## Table of elastic constant C12, minimum direct gap, refractive index and shear modulus for crystals of space group Pm-3m

The table lists the elastic constant C12, minimum direct gap, refractive index and shear modulus of 6 crystals of space group Pm-3m, calculated with PBE in VASP.

```
crystal   C12 (GPa)  minimum direct gap (eV)  long-wavelength refractive index  shear modulus (GPa)
Sr3PbF8       42.72                      5.7                             1.573                 29.1
Ca3PbF8       44.24                      5.7                             1.590                 32.0
Sr3CdF8       44.67                      4.8                             1.534                 27.0
Ba3CaBr8      14.13                      3.9                             1.823                  6.6
Mg4Se3S       35.89                      1.9                             2.499                 43.9
K8SeO3         9.22                      1.4                             1.822                  6.5
```

The minimum direct gap and the elastic constant C12 tend to rise together: a larger minimum direct gap usually comes with a higher elastic constant C12. Sr3PbF8 does not follow this tendency: its minimum direct gap is larger than that of Sr3CdF8 (5.7 eV compared with 4.8 eV), yet its elastic constant C12 is lower (42.72 GPa compared with 44.67 GPa).

Crystals that contain fluorine, 3 in this table, reach a mean elastic constant C12 of 43.88 GPa. The remaining crystals have a mean of 19.75 GPa. Of the crystals listed, Sr3CdF8 has the highest elastic constant C12 (44.67 GPa) and K8SeO3 the lowest (9.22 GPa).